Survey of crystals that contain oxygen with respect to formation energy and elastic constant C11

For 11 crystals that contain oxygen, the formation energy and elastic constant C11 were calculated with rev-vdW-DF2 using VASP. The results are collected in the following table.

| crystal | formation energy (eV/atom) | C11 (GPa) |
|---|---|---|
| LiPO3 (R3m) | -2.08 | 54 |
| SnO (P4/nmm) | -1.45 | 94 |
| SnPbO2 (P4mm) | -1.36 | 83 |
| SnPbO2 (P4/nmm) | -1.34 | 78 |
| AgPO3 (R3m) | -1.32 | 61 |
| GePbO2 (P4/nmm) | -1.18 | 83 |
| CdH2O2 (P-3m1) | -1.11 | 110 |
| Cd3H4O5 (P-3m1) | -1.10 | 110 |
| FeH2O2 (P-3m1) | -0.97 | 117 |
| NiH2O2 (P-3m1) | -0.90 | 173 |
| NiO (P4/nmm) | -0.64 | 431 |

Of the crystals in the table, NiO has the highest elastic constant C11 at 431 GPa, and LiPO3 the lowest at 54 GPa. As a rule, the crystals whose formation energy is higher are also those whose elastic constant C11 is higher. The tendency is not without exceptions. The tendency does not hold for AgPO3 and SnO: with -1.32 eV/atom the formation energy of AgPO3 is higher than the -1.45 eV/atom of SnO, while the elastic constant C11 of AgPO3, 61 GPa, is lower than that of SnO, 94 GPa.